Calculated net spin moment per atom and formation energy for crystals that contain iron

The table lists the net spin moment per atom and formation energy of 13 crystals that contain iron, calculated with PBEsol in GPAW.

| crystal | net moment per atom (μB) | formation energy (eV/atom) |
|---|---|---|
| FeAg2GeTe4 (I-42m) | 0.42 | 0.2248 |
| V2FeAu (P4/mmm) | 0.17 | 0.0298 |
| FeCoNiPd (Pm) | 1.35 | 0.0278 |
| FeCo2Pd5 (Pm) | 1.04 | 0.0099 |
| FeNi2Mo (Pmmm) | 0.00 | -0.0077 |
| MnFeNi2 (P4/mmm) | 0.00 | -0.0348 |
| Fe2CoNi2Pt3 (Fmm2) | 1.20 | -0.0735 |
| MnFeW2Si4 (Pmc2_1) | 0.23 | -0.1175 |
| TlFe3Te3 (P6_3/m) | 0.87 | -0.1335 |
| Fe6NiPtB8 (C2) | 0.42 | -0.3323 |
| LiFe6Si4 (R-3m) | 0.81 | -0.4134 |
| FeRuBi2O6 (P4/mmm) | 0.54 | -0.9408 |
| AlFe2SbO6 (R3) | 0.00 | -1.6031 |

The net spin moment per atom and the formation energy show no clear relation in this set. The formation energy spans from -1.6031 eV/atom for AlFe2SbO6 to 0.2248 eV/atom for FeAg2GeTe4.

These calculations do not establish that every listed crystal can be made. Some are known only on paper.